For 10 films with (0001) faces, we calculated the surface energy and mean nearest-neighbour distance with PET-OMat-S+D3(BJ) in UPET 0.3.1, and the results are collected below.

```
crystal         crystal structure    film  surface energy (J/m²)  mean nearest-neighbour distance (Å)
B6As(0001)                   R-3m   7.9 Å                  3.327                               1.7449
Si3N4(0001)                P6_3/m   4.4 Å                  3.186                               1.6728
Ge3N4(0001)                P6_3/m   7.8 Å                  2.260                               1.8055
Al2O3(0001)                  R-3c  10.9 Å                  2.042                               1.8107
Sc2O3(0001)                  R-3c   9.6 Å                  1.633                               2.0318
Rh2O3(0001)                  R-3c   4.7 Å                  1.361                               1.9337
Lu2O3(0001)                 P-3m1  17.3 Å                  1.087                               2.2086
Gd2O3(0001)                 P-3m1  11.7 Å                  1.064                               2.3149
CaMg2Bi2(0001)              P-3m1  15.2 Å                  0.703                               2.9432
LaCl3(0001)                P6_3/m   6.6 Å                  0.521                               2.7907
```

The mean nearest-neighbour distance is largest for CaMg2Bi2(0001) and smallest for Si3N4(0001), at 2.9432 Å and 1.6728 Å respectively. A higher surface energy tends to go with a smaller mean nearest-neighbour distance, although not in every case. Comparing B6As(0001) and Si3N4(0001) shows an exception. The surface energy is higher for B6As(0001) (3.327 J/m²) than for Si3N4(0001) (3.186 J/m²). The mean nearest-neighbour distance, however, is larger for B6As(0001) (1.7449 Å) than for Si3N4(0001) (1.6728 Å).